Crystals that contain oxygen: calculated density and volume per atom

Listed here are 11 crystals that contain oxygen together with their density and volume per atom, as calculated in SevenNet at the SevenNet-l3i5+D3(BJ) level. Mean atomic masses are taken from the chemical formula rather than from the calculations.

```
crystal           structure  density (g/cm³)  mean atomic mass (u)  volume per atom (Å³)
PbO                    Pbcm             9.48                111.60                 19.55
BaSnO3     cubic perovskite             7.00                 60.81                 14.42
Sr2ZrHfO6            P4/mmm             6.30                 54.09                 14.26
Na2NbBiO6                R3             5.81                 44.39                 12.68
NbInO4                 P2/c             6.07                 45.29                 12.39
YScTa2O8                 C2             7.35                 51.98                 11.74
SiSn3O8                C2/m             6.36                 42.68                 11.14
Ga2O3                  C2/m             5.79                 37.49                 10.76
ZrSiGe2O8              Cmm2             5.41                 32.71                 10.03
MgZnO2               P4/mmm             5.22                 30.42                  9.67
CO2                  P6_222             2.93                 14.67                  8.32
```

PbO has the highest density in the table, at 9.48 g/cm³, while CO2 has the lowest, at 2.93 g/cm³. The density and the mean atomic mass tend to go up and down together across the table.

The tendency does not hold for NbInO4 and SiSn3O8. Although NbInO4 has a higher mean atomic mass (45.29 u, against 42.68 u for SiSn3O8), its density of 6.07 g/cm³ is lower than the 6.36 g/cm³ of SiSn3O8. Density is mean atomic mass over volume per atom. For NbInO4 the volume per atom is 12.39 Å³ and for SiSn3O8 it is 11.14 Å³, and this difference outweighs the heavier atoms of NbInO4, which is why NbInO4 is the less dense of the pair.